This log entry collects the interlayer binding energy, layer spacing and mean nearest-neighbour distance of 10 sheets that contain selenium, calculated at the PET-MAD-S 1.6+D3(BJ) level in UPET.

| crystal | form | binding energy of the two layers (J/m²) | layer spacing (Å) | mean nearest-neighbour distance (Å) |
|---|---|---|---|---|
| Bi2Te2Se | turned 180°, Te over Te | 0.18 | 11.243 | 3.0491 |
| Sc2Te2Se | turned 180°, Te over Se | 0.22 | 10.564 | 2.7839 |
| BiSbTe2Se | turned 180°, Te over Se | 0.33 | 10.299 | 3.0097 |
| BiSbTeSe2 | turned 180°, Se over Te | 0.33 | 9.956 | 2.8922 |
| GaSbSe2S | turned 180°, Se over Sb | 0.38 | 9.210 | 2.6203 |
| GaInSeS | turned 180°, S over Se | 0.16 | 8.738 | 2.4929 |
| InSe | parallel, Se over In | 0.29 | 8.413 | 2.6442 |
| SnSe2 | turned 180°, Se over Se | 0.17 | 6.985 | 2.7102 |
| MoTeSe | turned 180°, Se over Mo | 0.44 | 6.729 | 2.5990 |
| ZrSeS | turned 180°, S over Zr | 0.33 | 6.030 | 2.6082 |

For this set, interlayer binding energy shows no obvious dependence on layer spacing. Of all entries, MoTeSe comes out with the highest interlayer binding energy (0.44 J/m²) and GaInSeS with the lowest interlayer binding energy (0.16 J/m²). Mean interlayer binding energy: 0.35 J/m² for the 3 crystals that contain antimony, 0.26 J/m² for all others.